# Crystals that contain barium and their effective electron mass and minimum direct gap

The effective electron mass and minimum direct gap in this table came from RPBE calculations run in SIESTA, one for each of the 9 crystals that contain barium. Before any of this, the crystal structures had been relaxed with PBEsol.

```
crystal    structure  electron mass (mₑ)  minimum direct gap (eV)
BaAl2SnO6        R32                 0.2                    0.416
Ba2WPbO6        I4/m                 0.7                    2.065
Ba2TiSnO6     P4/mmm                 0.7                    2.126
Ba2LiScO4     P4/mmm                 0.5                    2.136
BaCaTi2O6       Imm2                 0.9                    2.328
Ba2CaWO6        I4/m                 0.9                    3.018
Ba2LaNbO6       C2/m                 0.8                    3.274
BaCaZr2O6       Imm2                 1.0                    3.779
BaHf2PbO6       Pmm2                 0.9                    3.813
```

On the whole, minimum direct gap and effective electron mass moved together here. Where the minimum direct gap was larger, the effective electron mass was mostly larger. Take Ba2LaNbO6 and BaCaTi2O6. Ba2LaNbO6 had a larger minimum direct gap (3.274 eV vs. 2.328 eV) but a smaller effective electron mass (0.8 mₑ vs. 0.9 mₑ), which went against the trend. The largest minimum direct gap in the table belonged to BaHf2PbO6 (3.813 eV), and the smallest minimum direct gap belonged to BaAl2SnO6 (0.416 eV).